Crystals of space group C2/m: effective hole mass, mean nearest-neighbour distance and density

For 10 crystals of space group C2/m, the effective hole mass, mean nearest-neighbour distance and density were obtained from PBEsol calculations carried out with VASP, and the results are collected in the following table. Mean atomic masses are fixed by the chemical formula and therefore require no calculation.

| crystal | hole mass (mₑ) | mean nearest-neighbour distance (Å) | density (g/cm³) | mean atomic mass (u) |
|---|---|---|---|---|
| Al4CdSnO8 | 1.35 | 1.91 | 4.99 | 33 |
| LaLuS3 | 0.41 | 2.68 | 5.75 | 82 |
| SrCa2Te3 | 0.31 | 3.17 | 4.64 | 92 |
| BaSrMg4Sb4 | 0.22 | 2.98 | 4.38 | 81 |
| Li2Cu2AgCl5 | 2.56 | 2.32 | 3.43 | 43 |
| Na3Sc2InS6 | 0.50 | 2.65 | 3.21 | 39 |
| WGe2O5 | 2.74 | 1.88 | 5.70 | 51 |
| Ca3V2O8 | 2.19 | 1.84 | 3.48 | 27 |
| Sc2AlN3 | 0.40 | 2.13 | 4.28 | 26 |
| Mg3Te2S | 0.31 | 2.76 | 4.35 | 60 |

As a rule, those crystals whose mean nearest-neighbour distance is larger have an effective hole mass that is smaller. An exception is Li2Cu2AgCl5 compared with Al4CdSnO8. Its mean nearest-neighbour distance is larger: 2.32 Å versus 1.91 Å. Its effective hole mass is larger: 2.56 mₑ versus 1.35 mₑ. A further counterexample is provided by Na3Sc2InS6 and Sc2AlN3. Although the mean nearest-neighbour distance of Na3Sc2InS6 is larger (2.65 Å against 2.13 Å), its effective hole mass is larger, at 0.50 mₑ as opposed to 0.40 mₑ for Sc2AlN3. Of all the entries, SrCa2Te3 shows the largest mean nearest-neighbour distance (3.17 Å) and Ca3V2O8 the smallest (1.84 Å).